**The minimum direct gap, volume per atom and density of crystals that contain zinc, as calculated**

Below are the minimum direct gap, volume per atom and density of 15 crystals that contain zinc, all calculated with r2SCAN in VASP.

```
crystal	minimum direct gap (eV)	volume per atom (Å³)	density (g/cm³)
Zn2CdO3 (I-4m2)	0.54	13.26	6.079
Zn5CdO6 (P3m1)	0.57	12.57	5.895
ZnCd2HgS4 (P3m1)	1.06	24.10	5.332
ZnIn2O4 (Pnma)	1.23	12.93	6.588
ZnCdTe2 (P-4m2)	1.34	31.84	5.646
Zn3TeSeS (Imm2)	1.61	23.44	5.133
Zn2CdS3 (P3m1)	1.94	21.40	4.389
ZnAl2GeN4 (Pm)	2.00	10.92	4.715
Zn2CdS3 (Cmc2_1)	2.28	21.33	4.403
Ca2ZnH6 (I4/mmm)	2.64	10.04	2.786
Mg3Zn3Al4N8 (C2)	2.68	11.15	4.045
MgZnMo2O8 (P2)	2.74	10.90	5.199
Zn3Al2S6 (R3)	3.20	20.68	3.230
K4ZnHgCl8 (Pm)	3.54	29.86	2.805
LiZnF3 (cubic perovskite)	6.37	12.51	3.432
```

- On the whole, the minimum direct gap falls as the density rises in this table.
- Against this, MgZnMo2O8 has a higher density than Zn2CdS3 (P3m1) (5.199 g/cm³ against 4.389 g/cm³), while its minimum direct gap is larger: 2.74 eV against 1.94 eV.
- LiZnF3 has the largest minimum direct gap in the table, at 6.37 eV, and Zn2CdO3 the smallest, at 0.54 eV.